### Volume per atom and density of crystals that contain fluorine, calculated values

This entry collects the volume per atom and density of 11 crystals that contain fluorine. The values are results of PBE calculations performed with the unnamed code. It should be understood that the mean atomic mass follows from the formula and is not a calculated result.

```
crystal  structure  volume per atom (Å³)  mean atomic mass (u)  density (g/cm³)
TaF4         Im-3m                  11.3                  51.4              7.5
TaF      CsCl type                  14.1                 100.0             11.8
GaPt2F      P6/mmm                  15.5                 119.7             12.9
KF          P4/mmm                  17.3                  29.0              2.8
SeF      rock salt                  17.6                  49.0              4.6
KF       NiAs type                  20.0                  29.0              2.4
TiCl2F       P-6m2                  20.7                  34.4              2.8
Lu3F2        Pm-3m                  23.0                 112.6              8.1
Sn2F         Pn-3m                  26.8                  85.5              5.3
CaF         P4/mmm                  34.6                  29.5              1.4
Ca3F        P4/mmm                  34.8                  34.8              1.7
```

In general, a higher mean atomic mass is accompanied by a higher density, though the relation is not strict. The tendency does not hold for Ca3F and KF (P4/mmm). With a mean atomic mass of 34.8 u, Ca3F lies above KF (P4/mmm) at 29.0 u, yet the density of Ca3F is lower, with 1.7 g/cm³ against 2.8 g/cm³. Despite having heavier atoms, Ca3F has the lower density. Its volume per atom is 34.8 Å³, against 17.3 Å³ for KF (P4/mmm), and this accounts for the difference.